A table of effective hole mass, lattice parameter a and formation energy for crystals of space group R32

I calculated the effective hole mass, lattice parameter a and formation energy of 11 crystals of space group R32 with r2SCAN+rVV10, using the unnamed code, and the values are collected below.

<table>
<tr><th>crystal</th><th>hole mass (mₑ)</th><th>a (Å)</th><th>formation energy (eV/atom)</th></tr>
<tr><td>Ga6AsN5</td><td>0.3</td><td>5.77</td><td>-0.11</td></tr>
<tr><td>CaHfAl2O6</td><td>1.0</td><td>5.19</td><td>-3.41</td></tr>
<tr><td>B6AsN5</td><td>0.4</td><td>4.60</td><td>-0.75</td></tr>
<tr><td>MgHfAl2O6</td><td>0.8</td><td>5.09</td><td>-3.30</td></tr>
<tr><td>HfAl2PbO6</td><td>1.3</td><td>5.28</td><td>-2.85</td></tr>
<tr><td>BaHfAl2O6</td><td>1.0</td><td>5.33</td><td>-3.21</td></tr>
<tr><td>GeSnO3</td><td>0.3</td><td>5.54</td><td>-1.31</td></tr>
<tr><td>AlB2N3</td><td>0.9</td><td>4.68</td><td>-0.93</td></tr>
<tr><td>BaGeO3</td><td>2.0</td><td>5.99</td><td>-2.07</td></tr>
<tr><td>PbGeO3</td><td>0.7</td><td>5.66</td><td>-1.36</td></tr>
<tr><td>Al6AsN5</td><td>0.4</td><td>5.67</td><td>-0.82</td></tr>
</table>

In general, where the formation energy is higher, the effective hole mass tends to be smaller. This does not hold for BaGeO3 and MgHfAl2O6. With -2.07 eV/atom against -3.30 eV/atom, BaGeO3 has the higher formation energy, yet its effective hole mass is larger: 2.0 mₑ against 0.8 mₑ.

B6AsN5 and GeSnO3 are a further exception: B6AsN5 has the higher formation energy (-0.75 eV/atom against -1.31 eV/atom), yet its effective hole mass is larger than that of GeSnO3 (0.4 mₑ against 0.3 mₑ). Taking the 3 crystals that contain arsenic separately, I get a mean effective hole mass of 0.4 mₑ. The other crystals average 1.0 mₑ.